Crystals of space group P-6m2: lattice parameter c, density and mean nearest-neighbour distance

The workflow computed lattice parameter c, density and mean nearest-neighbour distance for 7 crystals of space group P-6m2. It used r2SCAN-L as the method and VASP as the program. The results are collected in the following table. The chemical formula alone gives the mean atomic mass. It is listed for reference, not as a calculated result.

| crystal | c (Å) | mean atomic mass (u) | density (g/cm³) | mean nearest-neighbour distance (Å) |
|---|---|---|---|---|
| Ta2W3C5 | 14.33 | 97.35 | 14.8 | 2.21 |
| W3Mo2C5 | 14.21 | 80.35 | 12.7 | 2.21 |
| V2W3C5 | 13.86 | 71.35 | 11.7 | 2.16 |
| TiW3N4 | 11.55 | 81.93 | 13.4 | 2.15 |
| TiTa3N4 | 11.51 | 80.84 | 12.6 | 2.20 |
| TiMo3N4 | 11.35 | 48.97 | 8.1 | 2.15 |
| Mg2CrMoN4 | 10.36 | 31.57 | 5.7 | 2.08 |

- The lattice parameter c and the mean nearest-neighbour distance mostly rise together. Where the lattice parameter c is larger, the mean nearest-neighbour distance is usually larger too.
- V2W3C5 and TiTa3N4 are an example of an exception. Although the lattice parameter c of V2W3C5 is larger, at 13.86 Å against 11.51 Å, its mean nearest-neighbour distance is smaller, at 2.16 Å against 2.20 Å.
- The largest lattice parameter c in the table is that of Ta2W3C5, 14.33 Å. The smallest is that of Mg2CrMoN4, 10.36 Å.